# Summary of volume per atom and density for elemental crystals

Calculated values of volume per atom and density are given below for 10 elemental crystals. All calculations used LDA and were run in VASP 6.6.1.

| crystal | structure | volume per atom (Å³) | density (g/cm³) |
|---|---|---|---|
| Re | fcc | 14.43 | 21.4 |
| Hg | Fmmm | 23.55 | 14.1 |
| Zr | fcc | 21.56 | 7.0 |
| Li | P6_3/mmc | 18.64 | 0.6 |
| Te | P6/mmm | 27.07 | 7.8 |
| Br | Cmce | 27.38 | 4.8 |
| Ca | P6/mmm | 38.48 | 1.7 |
| P | P6/mmm | 13.71 | 3.8 |
| Cu | Pm-3m | 12.66 | 8.3 |
| C | P6_3mc | 8.69 | 2.3 |

Of the crystals listed, Re has the highest density (21.4 g/cm³) and Li the lowest (0.6 g/cm³). In this table there is no clear relationship between volume per atom and density. For reference, density is mean atomic mass over volume per atom. Taking u and Å³, the quotient times 1.6605 is the density in g/cm³. As a rule, LDA places volumes slightly below measured ones, and densities slightly above.